The following table summarises the outward shift of the neighbours and maximum shift of a host atom of 7 cadmium vacancies, each calculated with PBEsol as implemented in VASP.

\begin{tabular}{lrrrr}
\hline
crystal & crystal structure & defect & mean outward shift of neighbours (Å) & max. shift of a host atom (Å) \\
\hline
Cd2NF & R-3m & Cd vacancy, cell of 27 atoms & 0.28 & 0.364 \\
Zn6Cd2SeS7 & P3m1 & Cd vacancy (next to 3 S and 1 Se), cell of 47 atoms & -0.29 & 0.299 \\
ZnCdO2 & P3m1 & Cd vacancy, cell of 35 atoms & 0.04 & 0.277 \\
Cd6SeS5 & Cm & Cd vacancy (site 4 of 6), cell of 23 atoms & -0.17 & 0.271 \\
MgZnCd2O4 & R3m & Cd vacancy (site 2 of 2), cell of 31 atoms & 0.07 & 0.227 \\
Zn3CdO4 & P3m1 & Cd vacancy, cell of 31 atoms & 0.03 & 0.185 \\
CdS & rock salt & Cd vacancy, cell of 31 atoms & 0.12 & 0.124 \\
\hline
\end{tabular}

The maximum shift of a host atom is largest for the Cd vacancy in Cd2NF (0.364 Å) and smallest for the Cd vacancy in CdS (0.124 Å). For these crystals, the maximum shift of a host atom and the outward shift of the neighbours appear to vary independently of each other.